A table of crystals that contain titanium with their formation energy and net spin moment per atom

Below are 8 crystals that contain titanium. Their formation energy and net spin moment per atom come from r2SCAN calculations carried out in VASP.

```
crystal,structure,formation energy (eV/atom),net moment per atom (μB)
La3Sc2TiO9,Cmmm,-3.635,0.1
Hf2TiVO8,Pmm2,-3.411,0.1
Sc2TiInO6,R3,-3.140,0.1
TiVO4,Pnc2,-2.984,0.2
TiGaO3,R3c,-2.537,0.2
Ti2FeNiO6,R3,-2.541,0.6
TiFeO3,R-3,-2.583,0.8
TiNbCo4,F-43m,-0.140,0.9
```

TiNbCo4 has the highest formation energy in the table, -0.140 eV/atom, and La3Sc2TiO9 the lowest, -3.635 eV/atom. Comparing any two crystals, the one with the larger net spin moment per atom usually has the higher formation energy too. TiFeO3 and TiGaO3 go against this tendency: TiFeO3 has the larger net spin moment per atom (0.8 μB against 0.2 μB), yet its formation energy, -2.583 eV/atom, is lower than that of TiGaO3, -2.537 eV/atom.